# Table of minimum direct gaps for crystals of space group R-3

The minimum direct gaps given here for 7 crystals of space group R-3 were calculated, with PBE as the method and GPAW with local orbitals as the code. The relaxation of the structures was carried out with PBEsol, before the calculations reported here. The column with the mean atomic mass needs no calculation, since the formula fixes it.

| crystal | mean atomic mass (u) | minimum direct gap (eV) |
|---|---|---|
| Al2O3 | 20.4 | 5.9 |
| CaMgC2O6 | 18.4 | 5.5 |
| CaZnC2O6 | 22.5 | 5.0 |
| C | 12.0 | 4.8 |
| CaCdC2O6 | 27.3 | 4.4 |
| TiZnO3 | 32.2 | 3.1 |
| MgTiBi2O6 | 58.6 | 2.4 |

In most cases, the crystal with the larger minimum direct gap has the lower mean atomic mass. Compare Al2O3 and C: Al2O3 has a larger minimum direct gap, 5.9 eV against 4.8 eV, and still its mean atomic mass of 20.4 u is higher than the 12.0 u of C.

These results say nothing about whether every crystal listed can actually be made. Some of them exist only on paper.